# Calculated minimum direct gap and effective electron mass for crystals of three elements

We consider 8 crystals of three elements. Their minimum direct gap and effective electron mass were computed in VASP at the mBJ level and are listed below. A prior relaxation with PBE provided the crystal structures. The column for mean atomic mass is taken from the formula alone, not from the calculations.

\begin{tabular}{lrrrr}
\hline
crystal & structure & minimum direct gap (eV) & electron mass (mₑ) & mean atomic mass (u) \\
\hline
CaZn3Te4 & Amm2 & 2.22 & 0.221 & 93.3 \\
Al5AgSe8 & F-43m & 1.00 & 0.164 & 62.5 \\
Hf3Ge3N8 & Imm2 & 2.03 & 0.265 & 61.8 \\
SrSnF4 & P2\_1 & 4.78 & 1.095 & 47.1 \\
Li2HfO3 & C2/c & 6.07 & 0.882 & 40.1 \\
Mg2SeS & P3m1 & 4.19 & 0.310 & 39.9 \\
Y3AlO6 & R3 & 6.16 & 1.964 & 39.0 \\
ZnSiN2 & P3m1 & 1.20 & 0.290 & 30.4 \\
\hline
\end{tabular}

- Among these crystals, the minimum direct gap of Y3AlO6 is largest, namely 6.16 eV. That of Al5AgSe8 is smallest, namely 1.00 eV.
- A trend is visible. Crystals with a larger effective electron mass mostly show a larger minimum direct gap.
- Not every pair follows this. ZnSiN2 has an effective electron mass of 0.290 mₑ, and CaZn3Te4 one of 0.221 mₑ. The minimum direct gap of ZnSiN2 is smaller, however, at 1.20 eV compared with 2.22 eV.